## Summary of electron affinity and minimum direct gap in films that contain potassium

Below are electron affinity and minimum direct gap of 10 films that contain potassium, all computed with PBEsol using SIESTA.

| crystal | crystal structure | film | electron affinity (eV) | minimum direct gap (eV) |
|---|---|---|---|---|
| KNaPtC2(11-20) | – | 10 Å, Na at the surface | 2.780 | 0.317 |
| KSnAs(10-10) | – | 7 Å, As at the surface | 2.563 | 0.640 |
| K2Sn2AsP(10-10) | – | 7 Å, P at the surface | 2.471 | 0.601 |
| KYS2(11-20) | R-3m | 6.1 Å | 2.279 | 1.650 |
| K2PtC2(11-20) | – | 10 Å, K at the surface | 1.396 | 0.677 |
| K2Be2AsP(11-20) | P-6m2 | 3.8 Å | 1.333 | 1.858 |
| RbKPtC2(11-20) | – | 10 Å, Rb at the surface | 0.981 | 0.794 |
| CsKPtC2(11-20) | – | 10 Å, Cs at the surface | 0.715 | 0.956 |
| KCl(110) | CsCl type | 7.9 Å | 0.548 | 4.629 |
| K4NaCl5(001) | I4/m | 6.1 Å | 0.524 | 5.466 |

With 5.466 eV, K4NaCl5(001) tops the table in minimum direct gap. At the bottom is KNaPtC2(11-20), with 0.317 eV. Broadly, a crystal with a larger minimum direct gap has a smaller electron affinity.

One case against the tendency is KYS2(11-20) versus RbKPtC2(11-20): minimum direct gap 1.650 eV against 0.794 eV, but electron affinity 2.279 eV against 0.981 eV, so the electron affinity of KYS2(11-20) is larger. The 4 crystals that contain carbon have a mean minimum direct gap of 0.686 eV, the others one of 2.474 eV.